### Crystals that contain magnesium: effective hole mass, maximum zone-centre phonon frequency without LO shift and elastic constant C13

For 16 crystals that contain magnesium, the effective hole mass, maximum zone-centre phonon frequency without LO shift and elastic constant C13 were calculated with PBE in GPAW 26.7.0 and are given below.

<table>
<tr><th>crystal</th><th>hole mass (mₑ)</th><th>max. phonon at Γ, no LO shift (cm⁻¹)</th><th>C13 (GPa)</th></tr>
<tr><td>MgTiO3 (R3c)</td><td>2.1</td><td>765</td><td>85</td></tr>
<tr><td>MgSiO3 (R3c)</td><td>1.8</td><td>807</td><td>101</td></tr>
<tr><td>Mg2ZnCdO4 (P3m1)</td><td>1.1</td><td>605</td><td>80</td></tr>
<tr><td>Mg2SiSnN4 (I-4)</td><td>1.1</td><td>758</td><td>123</td></tr>
<tr><td>Mg4PI5 (P-62m)</td><td>1.0</td><td>375</td><td>11</td></tr>
<tr><td>Mg2ZnCdS4 (P3m1)</td><td>0.6</td><td>384</td><td>39</td></tr>
<tr><td>MgZn5O6 (P31m)</td><td>0.6</td><td>518</td><td>89</td></tr>
<tr><td>MgZn2CdS4 (P3m1)</td><td>0.5</td><td>367</td><td>39</td></tr>
<tr><td>BaMg2AsP (P4mm)</td><td>0.5</td><td>363</td><td>25</td></tr>
<tr><td>MgCdS2 (R3m)</td><td>0.5</td><td>325</td><td>35</td></tr>
<tr><td>MgTe (wurtzite)</td><td>0.5</td><td>255</td><td>23</td></tr>
<tr><td>MgZn2Se2S (I-4m2)</td><td>0.4</td><td>329</td><td>46</td></tr>
<tr><td>MgHgS2 (P3m1)</td><td>0.3</td><td>311</td><td>37</td></tr>
<tr><td>MgTiSe3 (R-3)</td><td>0.3</td><td>289</td><td>40</td></tr>
<tr><td>MgCdTe2 (P3m1)</td><td>0.3</td><td>237</td><td>22</td></tr>
<tr><td>CaMg2Sb2 (P-3m1)</td><td>0.2</td><td>241</td><td>21</td></tr>
</table>

Mg2SiSnN4 has the highest elastic constant C13 in the table (123 GPa), and Mg4PI5 has the lowest elastic constant C13 (11 GPa). Crystals with a higher maximum zone-centre phonon frequency without LO shift tend to have a higher elastic constant C13 as well. Mg4PI5 has a higher maximum zone-centre phonon frequency without LO shift than MgTiSe3, 375 cm⁻¹ against 289 cm⁻¹, but a lower elastic constant C13, 11 GPa against 40 GPa. This runs against the trend. Averaged over the 4 crystals that contain oxygen, the elastic constant C13 is 89 GPa, against 38 GPa for the rest.